The table lists 12 crystals of space group P-62m that contain germanium with their density of states near the Fermi level and lattice parameter a. All values were calculated with PBE in VASP.

```
crystal      DOS within 0.2 eV of the Fermi level (states/eV per atom)  a (Å)
ScFeGe                                                           1.019   6.48
Cs3NbAl2Ge3                                                      0.892   7.60
TiWGe                                                            0.876   7.07
Ir6Si2Ge                                                         0.876   6.26
Ti3Co3Si2Ge                                                      0.776   6.05
HfFeGe                                                           0.656   6.68
PdIrGe                                                           0.647   6.48
CaAgGe                                                           0.547   7.14
TiPdGe                                                           0.501   6.65
Zr3Ag4Ge2                                                        0.456   6.94
Pd6SiGe2                                                         0.259   6.70
PdPtGe                                                           0.243   6.68
```

Cs3NbAl2Ge3 has the largest lattice parameter a, with 7.60 Å. Ti3Co3Si2Ge has the smallest, with 6.05 Å. No clear link between the density of states near the Fermi level and the lattice parameter a appears in these data. The mean lattice parameter a is 6.34 Å for the 3 crystals that contain silicon. It is 6.86 Å for the remaining crystals.